# Calculated surface energy and work function for films with (101) faces

Entries: 9 films with (101) faces. For each, surface energy and work function as calculated with LDA (VASP).

| crystal | crystal structure | film | surface energy (J/m²) | work function (eV) |
|---|---|---|---|---|
| Na2Au(101) | I4/mcm | 8.7 Å | 0.49 | 3.0 |
| Hf2Si(101) | I4/mcm | 6.0 Å | 2.48 | 3.7 |
| Mg2Ni(101) | I4/mcm | 9.9 Å | 1.25 | 4.0 |
| Ta2Si(101) | I4/mcm | 5.8 Å | 2.92 | 4.2 |
| Ta2Ni(101) | I4/mcm | 5.6 Å | 3.10 | 4.4 |
| YTi2Ga4(101) | I4/mmm | 4.2 Å | 1.69 | 4.6 |
| Fe2B(101) | I4/mcm | 7.9 Å | 3.54 | 4.8 |
| NiCu(101) | P4/mmm | 12.0 Å | 2.13 | 5.4 |
| CuO(101) | P4_2/mmc | 5.0 Å | 0.79 | 5.9 |

Fe2B(101) has the highest surface energy in the table, 3.54 J/m². Na2Au(101) has the lowest, 0.49 J/m². Checked work function against surface energy: no clear connection in these data.